Exercise on crystals of space group Cmcm: volume per atom and formation energy

Using the unnamed code at the r2SCAN+rVV10 level, we computed the volume per atom and formation energy of 14 crystals of space group Cmcm. The table collects these results.

```
crystal  volume per atom (Å³)  formation energy (eV/atom)
WSe3                   24.540                       0.014
Ge2Te                  27.774                       0.004
ZrNi                   16.385                      −0.459
ScZnNi                 15.091                      −0.488
ScZnAu                 17.724                      −0.671
B3PN2                  11.230                      −0.673
SrNiS2O                16.846                      −1.366
Pb3SO6                 17.502                      −1.476
CaCo2O4                 9.345                      −1.861
MoO3                   12.274                      −2.048
BaNiO2                 15.433                      −2.119
SrNiO2                 13.627                      −2.132
LiTaO3                 13.798                      −2.753
NaMgF3                 10.744                      −3.521
```

Crystals with a higher formation energy mostly have a larger volume per atom as well, although this is a tendency rather than a strict rule. A counterexample is found in B3PN2 and BaNiO2: −0.673 eV/atom against −2.119 eV/atom in formation energy, so B3PN2 has the higher formation energy, but 11.230 Å³ against 15.433 Å³ in volume per atom, so its volume per atom is smaller.

Another case that goes against the trend involves ScZnNi and Pb3SO6. Although the formation energy of ScZnNi (−0.488 eV/atom) is higher than that of Pb3SO6 (−1.476 eV/atom), the volume per atom of ScZnNi (15.091 Å³) is smaller than that of Pb3SO6 (17.502 Å³). Of the crystals in the table, Ge2Te has the largest volume per atom, 27.774 Å³, and CaCo2O4 has the smallest, 9.345 Å³.